Crystals of space group Imm2, with computed minimum optical phonon frequency and shear modulus

For 16 crystals of space group Imm2, the minimum optical phonon frequency and shear modulus were calculated with PET-MAD-S 1.6+D3(BJ), using UPET 0.3.1, and the results are collected in the following table.

```
crystal       min. optical phonon at Γ (cm⁻¹)  shear modulus (GPa)
Cd4HgS5                                  21.3                   13
MgHg4Se4S                                18.9                   14
Zn4HgTe5                                 28.2                   21
W2TeSe3                                  16.7                   28
Zn5TeSeS3                                51.2                   32
Al3Sb2As                                 66.7                   32
Mo2TeSe3                                 25.0                   33
In7P6N                                   42.7                   33
Al2Ga3Sb3As2                             55.8                   34
Al3SbAs2                                 77.0                   35
Al4GaAs5                                 69.5                   40
NbReMo2S8                                33.2                   41
TaNbSb2                                 104.2                   56
TaNbBi2                                  92.9                   68
Ta2Nb4AsP5                               55.4                  101
TaNbN2                                  189.8                  231
```

At one end of the range lies TaNbN2, whose minimum optical phonon frequency of 189.8 cm⁻¹ is the highest in the table. At the other end lies W2TeSe3, with 16.7 cm⁻¹. A tendency can be seen in the table: where the minimum optical phonon frequency is higher, the shear modulus is usually higher too. An exception to this is found in Al3Sb2As and NbReMo2S8. The minimum optical phonon frequency of Al3Sb2As is higher (66.7 cm⁻¹ against 33.2 cm⁻¹), yet its shear modulus is lower, at 32 GPa compared with 41 GPa. Averaged over the 4 crystals that contain tantalum, the minimum optical phonon frequency comes to 110.6 cm⁻¹, against 42.2 cm⁻¹ for the crystals that do not.